Crystals of space group Pmm2, calculated maximum zone-centre phonon frequency without LO shift, bulk modulus, longitudinal speed of sound and transverse speed of sound

Listed below are the maximum zone-centre phonon frequency without LO shift, bulk modulus, longitudinal speed of sound and transverse speed of sound of 7 crystals of space group Pmm2. All values were obtained from calculations with PET-OMat-S in UPET.

```
crystal     max. phonon at Γ, no LO shift (cm⁻¹)  bulk modulus (GPa)  longitudinal speed of sound (km/s)  transverse speed of sound (km/s)
ZrAl2Sn                                    256.1                  79                                5.03                               2.8
ZnSnAsP                                    301.2                  59                                4.63                               2.7
B3AsP2                                     778.0                 141                                9.28                               6.0
Sc2HfNbAg4                                 202.2                  96                                3.94                               1.8
NaScBi2As2                                 195.2                  34                                2.81                               1.5
TaNbC2                                     546.6                 270                                6.20                               3.1
CrRu6Mo                                    234.4                 273                                6.34                               3.5
```

As a rule, the crystals with the higher maximum zone-centre phonon frequency without LO shift are also those with the higher transverse speed of sound. An exception is found in ZnSnAsP and CrRu6Mo: ZnSnAsP has the higher maximum zone-centre phonon frequency without LO shift of the two (301.2 cm⁻¹ against 234.4 cm⁻¹), yet its transverse speed of sound is lower than that of CrRu6Mo (2.7 km/s against 3.5 km/s). B3AsP2 is found to have the highest maximum zone-centre phonon frequency without LO shift in the table (778.0 cm⁻¹), while NaScBi2As2 has the lowest (195.2 cm⁻¹).